Here we turn to 11 crystals that contain lead, whose elastic constant C11, band gap, shear modulus and Debye temperature were calculated with r2SCAN. All calculations were made in GPAW, and the table below sets out the results.

| crystal | C11 (GPa) | band gap (eV) | shear modulus (GPa) | elastic Debye temperature (K) |
|---|---|---|---|---|
| SrPb2 (CdI2 type) | 66 | 0.00 | 16.24 | 145 |
| SiPb3 (P-4m2) | 55 | 0.00 | 12.26 | 129 |
| Ga2CdPbAs4 (I-42m) | 87 | 0.00 | 30.78 | 253 |
| CaPb3 (Cu3Au type) | 59 | 0.00 | 16.99 | 146 |
| BaPb2 (CdI2 type) | 63 | 0.00 | 16.96 | 143 |
| MgSnPbS3 (P3m1) | 100 | 0.34 | 33.17 | 290 |
| Pb4Se3S (Pm-3m) | 128 | 0.46 | 29.54 | 209 |
| Pb3TeSeS (P3m1) | 86 | 0.76 | 28.21 | 201 |
| Si2PbC3 (P6_3mc) | 351 | 0.77 | 123.85 | 615 |
| CsPbBr3 (cubic perovskite) | 50 | 1.99 | 9.31 | 136 |
| PbCl2 (fluorite) | 75 | 3.79 | 12.77 | 169 |

Of all the crystals in the table, Si2PbC3 has the highest elastic constant C11, 351 GPa, and CsPbBr3 the lowest, 50 GPa. On the whole, the elastic constant C11 is higher where the Debye temperature is higher. This is a tendency, not a strict law. Ga2CdPbAs4 is an exception: its Debye temperature is higher than that of Pb4Se3S (253 K against 209 K), yet its elastic constant C11 is lower, 87 GPa against 128 GPa.